Mean nearest-neighbour distance, shear modulus, minimum optical phonon frequency and Poisson's ratio of crystals that contain selenium: calculated values

I ran MACE-MPA-0+D3(BJ) calculations in MACE for 21 crystals that contain selenium, and the table gives their mean nearest-neighbour distance, shear modulus, minimum optical phonon frequency and Poisson's ratio.

```
crystal,structure,mean nearest-neighbour distance (Å),shear modulus (GPa),min. optical phonon at Γ (cm⁻¹),Poisson's ratio
HfPtSe2S2,Pm,2.48,18,70.8,0.2997
Sb3AsTe4Se2,R3m,2.91,19,25.7,0.2959
SiSn3Se8,P-3m1,2.66,17,13.9,0.2633
Ga3In3TeSe5,Cm,2.55,17,45.1,0.2592
Bi4P2Se3,P-3m1,2.86,15,24.3,0.3455
Zr2Hf3Se10,P-3m1,2.68,25,12.8,0.1812
As2Se2S,Cm,2.47,14,33.5,0.2395
Zr2Se3S,Cm,2.62,24,47.9,0.2188
Al2SeS2,Imm2,2.30,24,59.7,0.2786
WMo2Se3S3,Cm,2.45,44,92.0,0.2434
GaInTeSe,P-6m2,2.65,14,19.4,0.2800
BiSbTe2Se,C2/m,3.00,18,42.4,0.2750
Sn3Se4S2,Cm,2.64,19,49.6,0.2427
Hf3Se2S4,Cm,2.56,26,47.0,0.2302
ZrPtSe2S2,Pm,2.48,21,80.6,0.3099
GeSn2Se6,C2/m,2.64,14,28.4,0.2696
Sn5Se2S8,P3m1,2.60,23,15.6,0.2477
ZrSn3Se8,P-3m1,2.71,18,14.8,0.2243
Sb2SeSI2,Pmc2_1,2.76,10,23.5,0.2945
GeSnSe2S2,Pm,2.51,18,69.1,0.2807
Ga6Se5S,Cm,2.42,22,57.9,0.2571
```

The minimum optical phonon frequency and the mean nearest-neighbour distance tend to move in opposite directions in this set. An exception to this is BiSbTe2Se. Its minimum optical phonon frequency (42.4 cm⁻¹) is higher than that of Sn5Se2S8 (15.6 cm⁻¹), yet its mean nearest-neighbour distance (3.00 Å) is larger than the 2.60 Å of Sn5Se2S8. Of the crystals in the table, BiSbTe2Se has the largest mean nearest-neighbour distance, at 3.00 Å, and Al2SeS2 has the smallest mean nearest-neighbour distance, at 2.30 Å.